Results for films that contain phosphorus: surface energy, electron affinity, ionisation energy and band gap

Each of the 15 films that contain phosphorus in the table was calculated with PBE in VASP 6.6.1, and the columns give the resulting surface energy, electron affinity, ionisation energy and band gap.

```
crystal            crystal structure    film  surface energy (J/m²)  electron affinity (eV)  ionisation energy (eV)  band gap (eV)
Al3AsP2(100)                   I-4m2   3.9 Å                    0.7                   3.728                     5.8           2.05
Al2Ga3AsP4(100)                 Imm2   3.9 Å                    0.6                   3.676                     5.7           2.01
CaHfPN(11-20)                    R3m   3.5 Å                    0.7                   2.697                     4.6           1.88
Al3SbAsP(11-20)                 P3m1   4.1 Å                    0.5                   3.689                     5.6           1.86
MgSiP2(010)                   Pna2_1   4.0 Å                    0.6                   4.226                     5.9           1.69
In5As4P(11-20)                   R3m   4.3 Å                    0.4                   3.594                     5.2           1.57
GaP(10-10)                  wurtzite  16.8 Å                    0.6                   3.809                     5.2           1.40
Al2Ga2AsP3(11-20)                R3m   7.9 Å                    0.7                   4.175                     5.5           1.29
Ga5AsP4(100)                    Imm2   7.9 Å                    0.7                   4.019                     5.3           1.26
Al3InP4(11-20)                  P3m1   5.9 Å                    0.7                   4.420                     5.7           1.24
Al5As4P(11-20)                   R3m   8.0 Å                    0.7                   4.229                     5.4           1.20
BP(10-10)                   wurtzite  11.1 Å                    1.5                   4.460                     5.0           0.56
Al2Ga3P5(100)                  I-4m2   5.8 Å                    0.9                   5.011                     5.5           0.51
Ga3As2P(010)                    Imm2   6.0 Å                    0.6                   4.724                     5.2           0.45
In3SbP2(100)                   I-4m2   6.6 Å                    0.5                   4.447                     4.7           0.24
```

Where the electron affinity is larger, the band gap is usually smaller. Al3AsP2(100) has a larger electron affinity than In5As4P(11-20) (3.728 eV against 3.594 eV), yet its band gap is larger: 2.05 eV against 1.57 eV. Likewise, MgSiP2(010) has a larger electron affinity than GaP(10-10), with 4.226 eV against 3.809 eV, and yet the band gap of MgSiP2(010), at 1.69 eV, is larger than the value of 1.40 eV for GaP(10-10). Of all entries, Al3AsP2(100) has the largest band gap, 2.05 eV, and In3SbP2(100) the smallest, 0.24 eV.